Listed here are 11 crystals with the rock-salt structure with their lattice parameter a and Fermi velocity, calculated at the LDA level using CP2K 2026.2.

| crystal | a (Å) | mean Fermi velocity (×10⁵ m/s) |
|---|---|---|
| TiSi | 4.9896 | 3.6 |
| NiO | 4.0440 | 4.3 |
| MnO | 4.2747 | 4.7 |
| NiI | 5.3311 | 6.2 |
| HgS | 5.4158 | 6.2 |
| CuS | 4.7701 | 8.2 |
| ZrP | 5.1982 | 8.4 |
| GaP | 5.0631 | 8.9 |
| NiSb | 5.1545 | 8.9 |
| SiSn | 5.5345 | 13.3 |
| GeSb | 5.7000 | 14.6 |

Crystals with a higher Fermi velocity mostly have a larger lattice parameter a as well. The tendency does not hold for GaP and HgS. The Fermi velocity is 8.9 ×10⁵ m/s for GaP and 6.2 ×10⁵ m/s for HgS, so it is higher for GaP, whereas the lattice parameter a of GaP (5.0631 Å) is smaller than that of HgS (5.4158 Å). MnO and TiSi form another exception. In my results the Fermi velocity of MnO is 4.7 ×10⁵ m/s and that of TiSi is 3.6 ×10⁵ m/s, making it the higher Fermi velocity of the two. The lattice parameter a of MnO, however, is 4.2747 Å, which is smaller than the 4.9896 Å found for TiSi. Of the crystals in the table, GeSb has the largest lattice parameter a (5.7000 Å) and NiO the smallest (4.0440 Å).